With PBE in VASP, we calculate the lattice parameter b and lattice parameter c of 8 crystals of space group C222_1 that contain arsenic and list them below.

```
crystal,b (Å),c (Å)
GaIn2As3,18.0856,6.0373
In3AsP2,18.0847,6.0342
Al3SbAs2,17.6491,5.9005
AlGa2As3,17.2307,5.7445
Al3As2P,16.9564,5.6546
Ga3AsP2,16.7411,5.5834
AlGaBAs3,16.1420,5.4043
AlGa2AsPN,15.3389,5.2291
```

We find the largest lattice parameter b for GaIn2As3, at 18.0856 Å, and the smallest lattice parameter b for AlGa2AsPN, at 15.3389 Å. Ordering by lattice parameter b and ordering by lattice parameter c give the same sequence, without exception. The 5 crystals that contain aluminium have a mean lattice parameter b of 16.6634 Å, while the others average 17.6371 Å.